In the table that follows, 8 crystals of two elements are listed together with their Fermi velocity, density of states near the Fermi level, degree of spin polarisation near the Fermi level and maximum atomic spin moment, as calculated with LDA (VWN) in FLEUR. The crystal structures had been relaxed beforehand with rev-vdW-DF2.

| crystal | structure | mean Fermi velocity (×10⁵ m/s) | DOS within 0.2 eV of the Fermi level (states/eV per atom) | degree of spin polarisation (%) | max. spin moment of an atom (μB) |
|---|---|---|---|---|---|
| FeCl2 | R-3m | 1.376 | 0.833 | 100 | 3.49 |
| FeI2 | CdI2 type | 0.854 | 1.271 | 98 | 3.39 |
| FeCl2 | P-3m1 | 1.368 | 0.834 | 100 | 3.49 |
| MnS2 | R-3m | 2.421 | 0.543 | 10 | 2.61 |
| CrS2 | CdI2 type | 2.410 | 0.740 | 84 | 2.15 |
| FeCl2 | CdI2 type | 1.378 | 0.831 | 100 | 3.49 |
| CrTe2 | P-3m1 | 4.904 | 0.531 | 53 | 2.59 |
| FeBr2 | CdI2 type | 1.095 | 1.016 | 100 | 3.45 |

As a rule, though not without exceptions, the crystals with the larger maximum atomic spin moments are also those with the higher degrees of spin polarisation near the Fermi level. Comparison of MnS2 with CrS2 shows a departure from this pattern. The maximum atomic spin moment of MnS2 is larger (2.61 μB compared with 2.15 μB), whereas its degree of spin polarisation near the Fermi level is lower (10 % compared with 84 %). In the series FeCl2 (CdI2 type) 3.49 μB, FeBr2 3.45 μB, FeI2 3.39 μB, in which a single element is replaced by the next one down its group, the maximum atomic spin moment falls at each step.